### Bulk modulus and volume per atom across crystals that contain tin

The bulk modulus and volume per atom in this table come from SevenNet-0 calculations in SevenNet 0.13.0 and cover 13 crystals that contain tin.

| crystal | structure | bulk modulus (GPa) | volume per atom (Å³) |
|---|---|---|---|
| Si6GeSnO16 | C2 | 14.44 | 16.03 |
| SnO2 | P3_221 | 19.36 | 17.68 |
| MoSnS4 | Imma | 28.29 | 22.64 |
| TiSnS4 | Imma | 36.26 | 22.30 |
| Si5GeSn2 | Cmm2 | 61.77 | 23.89 |
| FePdSn2Pb2 | C2 | 69.06 | 22.18 |
| Cu3Ag6Pd3Sn4 | Cm | 96.58 | 17.32 |
| CaSnSO2 | P4/mmm | 106.63 | 16.68 |
| GeSn6C5 | P3m1 | 115.83 | 18.07 |
| In2CdSnO6 | P-6m2 | 118.89 | 14.24 |
| LiNi3Cu3Sn | Amm2 | 132.81 | 12.50 |
| ScAlSnPbO6 | R3 | 134.37 | 12.37 |
| SiSnC2 | R3m | 186.12 | 13.52 |

I see a general tendency for a larger volume per atom to go with a lower bulk modulus. One exception is FePdSn2Pb2: its volume per atom is larger than that of Si6GeSnO16 (22.18 Å³ against 16.03 Å³), yet its bulk modulus is higher (69.06 GPa against 14.44 GPa). For the crystals that contain sulfur, 3 in all, the volume per atom averages 20.54 Å³. For the remaining ones it averages 16.78 Å³. Of all entries, Si5GeSn2 has the largest volume per atom, at 23.89 Å³, and ScAlSnPbO6 has the smallest, at 12.37 Å³.